## Computed Fermi velocity, density and Drude plasma energy of selected crystals that contain aluminium

This entry collects calculated values of the Fermi velocity, density and Drude plasma energy for 16 crystals that contain aluminium. All calculations were carried out in GPAW at the PBEsol level.

```json
[
  {"crystal": "AlCu3", "structure": "Fm-3m", "mean Fermi velocity (×10⁵ m/s)": 11.731, "density (g/cm³)": 7.5, "Drude plasma energy (eV)": 9.1},
  {"crystal": "AlAg", "structure": "I4_1/amd", "mean Fermi velocity (×10⁵ m/s)": 10.021, "density (g/cm³)": 6.9, "Drude plasma energy (eV)": 8.0},
  {"crystal": "LaZnAl", "structure": "P-6m2", "mean Fermi velocity (×10⁵ m/s)": 3.133, "density (g/cm³)": 5.6, "Drude plasma energy (eV)": 3.5},
  {"crystal": "Al3Ag", "structure": "P4/mmm", "mean Fermi velocity (×10⁵ m/s)": 11.101, "density (g/cm³)": 4.8, "Drude plasma energy (eV)": 9.3},
  {"crystal": "Al2RhIr", "structure": "Heusler", "mean Fermi velocity (×10⁵ m/s)": 4.426, "density (g/cm³)": 10.9, "Drude plasma energy (eV)": 4.7},
  {"crystal": "MnAl", "structure": "P4/mmm", "mean Fermi velocity (×10⁵ m/s)": 4.625, "density (g/cm³)": 5.3, "Drude plasma energy (eV)": 5.5},
  {"crystal": "TiAl2Rh", "structure": "P4/mmm", "mean Fermi velocity (×10⁵ m/s)": 3.753, "density (g/cm³)": 5.8, "Drude plasma energy (eV)": 4.8},
  {"crystal": "ZnAl", "structure": "Fd-3m", "mean Fermi velocity (×10⁵ m/s)": 13.348, "density (g/cm³)": 4.8, "Drude plasma energy (eV)": 12.1},
  {"crystal": "TiAlCoCu", "structure": "P4mm", "mean Fermi velocity (×10⁵ m/s)": 3.016, "density (g/cm³)": 6.5, "Drude plasma energy (eV)": 4.2},
  {"crystal": "NbAlCo2", "structure": "P4/mmm", "mean Fermi velocity (×10⁵ m/s)": 3.807, "density (g/cm³)": 7.9, "Drude plasma energy (eV)": 5.3},
  {"crystal": "Al2CuIr", "structure": "Heusler", "mean Fermi velocity (×10⁵ m/s)": 8.146, "density (g/cm³)": 9.7, "Drude plasma energy (eV)": 7.2},
  {"crystal": "ZrAl3", "structure": "Cu3Au type", "mean Fermi velocity (×10⁵ m/s)": 7.169, "density (g/cm³)": 4.2, "Drude plasma energy (eV)": 6.7},
  {"crystal": "ZrAlC2", "structure": "R-3m", "mean Fermi velocity (×10⁵ m/s)": 4.449, "density (g/cm³)": 5.2, "Drude plasma energy (eV)": 5.6},
  {"crystal": "TiAl", "structure": "P4/mmm", "mean Fermi velocity (×10⁵ m/s)": 3.736, "density (g/cm³)": 3.9, "Drude plasma energy (eV)": 4.9},
  {"crystal": "ScAl3", "structure": "Cu3Au type", "mean Fermi velocity (×10⁵ m/s)": 7.137, "density (g/cm³)": 3.1, "Drude plasma energy (eV)": 5.7},
  {"crystal": "AlCu", "structure": "Pmmn", "mean Fermi velocity (×10⁵ m/s)": 7.981, "density (g/cm³)": 5.7, "Drude plasma energy (eV)": 6.8}
]
```

Taken as a whole, the data suggest that a higher Drude plasma energy is usually accompanied by a higher Fermi velocity. The tendency does not hold for TiAl and Al2RhIr. With a Drude plasma energy of 4.9 eV, TiAl exceeds Al2RhIr (4.7 eV) in this respect, but its Fermi velocity of 3.736 ×10⁵ m/s is lower than that of Al2RhIr, which is 4.426 ×10⁵ m/s. For the subset of 3 crystals that contain titanium, the average Drude plasma energy amounts to 4.6 eV, whereas the other crystals give an average of 6.9 eV. Of all entries, the Drude plasma energy is highest for ZnAl and lowest for LaZnAl, the values being 12.1 eV and 3.5 eV respectively.